For 13 crystals of space group Pmn2_1 that contain platinum, the lattice parameter c, volume per atom and lattice parameter b were calculated with PET-MAD-S 1.6, using UPET 0.3.1. The results are given in the following table.

| crystal | c (Å) | volume per atom (Å³) | b (Å) |
|---|---|---|---|
| Pt2SiSn | 6.09 | 17.257 | 6.392 |
| ZrPtGe2 | 5.66 | 17.990 | 6.309 |
| HfPtGe2 | 6.40 | 18.016 | 5.892 |
| Pt2SiGe | 6.01 | 15.795 | 5.834 |
| CoPtW2P2 | 6.96 | 13.258 | 5.767 |
| PdPtGe2 | 6.19 | 16.280 | 5.728 |
| TiPtGe2 | 6.31 | 16.716 | 5.698 |
| PdPtSiGe | 6.13 | 15.576 | 5.697 |
| TaPtSi2 | 6.38 | 15.843 | 5.683 |
| PtIrGe2 | 6.26 | 16.051 | 5.537 |
| NiPtSiGe | 5.95 | 14.297 | 5.449 |
| NiPtSi2 | 5.82 | 13.598 | 5.401 |
| Al2NiPt | 5.13 | 13.758 | 5.188 |

The data show that a larger lattice parameter b is usually found alongside a larger volume per atom. One departure from this concerns PtIrGe2 and CoPtW2P2. Although the volume per atom of PtIrGe2 is larger, at 16.051 Å³ against 13.258 Å³, its lattice parameter b is smaller, at 5.537 Å against 5.767 Å. The 3 crystals that contain nickel have a mean volume per atom of 13.884 Å³. The others have a mean of 16.278 Å³.